**Point defects in crystals that contain tin: distance to the site's neighbours and change in volume per atom**

The distance to the site's neighbours and change in volume per atom listed here for 10 point defects in crystals that contain tin are calculated values (rSCAN, GPAW).

| crystal | crystal structure | defect | mean distance to neighbours (Å) | change in volume (%) |
|---|---|---|---|---|
| GeSn | zinc blende | 25% In | 2.633 | −0.026 |
| Si3Ge3Sn2 | Cm | 25% Ga | 2.451 | −2.755 |
| TiSn3S8 | R-3m | 12.5% I | 3.028 | 7.638 |
| SnC | zinc blende | 25% B | 2.224 | 3.857 |
| Mg6ZnSnO8 | C2/m | 16.7% Al | 1.920 | 1.619 |
| IrSn2 | fluorite | 12.5% Ge | 2.649 | −2.390 |
| SiSn | P-3m1 | 25% P | 2.596 | 0.732 |
| SnPbTe2 | Pmma | 25% In | 3.241 | −1.746 |
| SnSe | rock salt | 25% Bi | 3.029 | 2.039 |
| CuAu2Sn3 | P-3m1 | 16.7% Sb | 2.819 | 0.784 |

A plot of change in volume per atom against distance to the site's neighbours for these crystals would show scatter rather than a trend. The largest distance to the site's neighbours belongs to SnPbTe2 with 25% In, at 3.241 Å, and the smallest distance to the site's neighbours to Mg6ZnSnO8 with 16.7% Al, at 1.920 Å. Close in distance to the site's neighbours (3.028 Å, 3.029 Å), TiSn3S8 with 12.5% I and SnSe with 25% Bi are clearly apart in change in volume per atom (7.638 %, 2.039 %).